## Computed minimum direct gap and electron affinity for films that contain magnesium

Here we have 11 films that contain magnesium. For each one, the minimum direct gap and electron affinity were calculated with PBEsol+D3(BJ) in GPAW 26.7.0. All structures had already been relaxed with PBEsol. The values here were calculated on those structures.

| crystal | crystal structure | film | minimum direct gap (eV) | electron affinity (eV) |
|---|---|---|---|---|
| MgCdSe2(110) | Pmn2_1 | 7.6 Å | 1.140 | 4.494 |
| MgZn3O4(11-20) | P3m1 | 8.1 Å | 1.644 | 4.296 |
| LiMgN(101) | P4_2/mmc | 11.5 Å | 1.282 | 1.936 |
| MgO(10-10) | wurtzite | 11.4 Å | 2.945 | 2.720 |
| Mg4AlSb(11-20) | R-3m | 4.7 Å | 0.594 | 3.357 |
| MgZnTe2(11-20) | P3m1 | 11.0 Å | 2.082 | 3.456 |
| CaMg2Bi2(0001) | P-3m1 | 22.8 Å | 0.659 | 3.104 |
| MgS(110) | rock salt | 20.1 Å | 1.769 | 3.292 |
| MgSiAs2(11-20) | P3m1 | 4.0 Å | 1.499 | 4.145 |
| MgZn2SeS2(11-20) | P3m1 | 3.9 Å | 3.011 | 3.175 |
| MgCdTeS(11-20) | P3m1 | 8.6 Å | 1.926 | 3.996 |

Does the minimum direct gap follow the electron affinity? In this table, not in any clear way. MgCdSe2(110) has the largest electron affinity here, 4.494 eV. LiMgN(101) has the smallest, 1.936 eV.